### Table of defect formation energy, maximum shift of a host atom and gap between filled and empty levels for point defects in crystals that contain zinc

VASP 6.6.1 calculations at the PBE level provide the defect formation energy, maximum shift of a host atom and gap between filled and empty levels listed here for 14 point defects in crystals that contain zinc.

```
crystal     crystal structure                                                                defect  defect formation energy (eV)  max. shift of a host atom (Å)  gap between filled and empty levels (eV)
Mg3Zn2CdO6               P3m1                            Mg vacancy (site 1 of 3), cell of 35 atoms                          8.34                           0.36                                      0.00
Zn2SeS                   P3m1                            Zn vacancy (site 2 of 6), cell of 35 atoms                          3.88                           0.11                                      0.00
Na2ZnS2                  Ibam                                   Zn-on-Na antisite, cell of 30 atoms                          2.60                           0.13                                      0.00
ZnSnN2                    R3m                                   Zn-on-Sn antisite, cell of 28 atoms                          0.89                           0.06                                      0.00
MgZnSeS                  P3m1                                     Mg interstitial, cell of 37 atoms                          1.10                           2.56                                      0.03
ZnCd2HgTe4                I-4                     Hg-on-Cd antisite (site 1 of 2), cell of 40 atoms                          0.60                           0.01                                      0.19
Zn5TeSeS3                 R3m                      Te-on-S antisite (site 2 of 3), cell of 30 atoms                          0.84                           0.22                                      0.35
Mg2Zn2CdO5                R3m                     Cd-on-Mg antisite (site 2 of 2), cell of 30 atoms                          3.39                           0.20                                      0.65
Zn2TeS                    R3m                                      S interstitial, cell of 29 atoms                          1.03                           2.03                                      0.73
MgZnCdTe3                P3m1                                   Zn-on-Mg antisite, cell of 24 atoms                          0.85                           0.12                                      0.89
Zn3AlGaO6                 R3m                                     Zn interstitial, cell of 34 atoms                          3.34                           1.28                                      1.18
ZnSe                 wurtzite  Se vacancy, +2% biaxial strain in the (0001) plane, cell of 35 atoms                          3.39                           0.84                                      1.25
ZnCd3SeS3                P3m1                             S vacancy (site 2 of 3), cell of 31 atoms                          2.58                           0.69                                      1.46
MgZn7O8                    Pm                             O vacancy (site 3 of 8), cell of 31 atoms                          3.74                           0.22                                      1.64
```

There is no clear link between maximum shift of a host atom and defect formation energy among these crystals. For the defect energies, the defects are neutral and the reference for exchanged atoms is the pure elements.